### Table of lattice parameter a, density and formation energy for crystals of space group R-3m that contain selenium

The table lists the lattice parameter a, density and formation energy of 8 crystals of space group R-3m that contain selenium. All values were calculated with optB88-vdW in CP2K.

| crystal | a (Å) | density (g/cm³) | formation energy (eV/atom) |
|---|---|---|---|
| Sc2Te2Se | 4.0147 | 5.0 | -1.502 |
| Sc2TeSe | 4.0196 | 5.3 | -1.466 |
| Sc4Te5Se | 4.0827 | 5.1 | -1.367 |
| Sb4Te5Se | 4.3531 | 5.9 | -0.153 |
| Pb2SeS | 4.3586 | 7.4 | -0.686 |
| SnPbSe2 | 4.3926 | 6.7 | -0.551 |
| LaTlSe2 | 4.4213 | 6.4 | -1.502 |
| Bi4Te5Se | 4.4522 | 7.2 | -0.261 |

Of all crystals here, Bi4Te5Se has the largest lattice parameter a, with 4.4522 Å. At the other end is Sc2Te2Se, with 4.0147 Å. The density and the lattice parameter a tend to rise together. A higher density usually goes with a larger lattice parameter a. An exception is Pb2SeS. Its density of 7.4 g/cm³ is higher than the 6.4 g/cm³ of LaTlSe2. Its lattice parameter a of 4.3586 Å is smaller than the 4.4213 Å of LaTlSe2. A mean lattice parameter a of 4.0390 Å holds for the 3 crystals that contain scandium. The other crystals have a mean lattice parameter a of 4.3956 Å.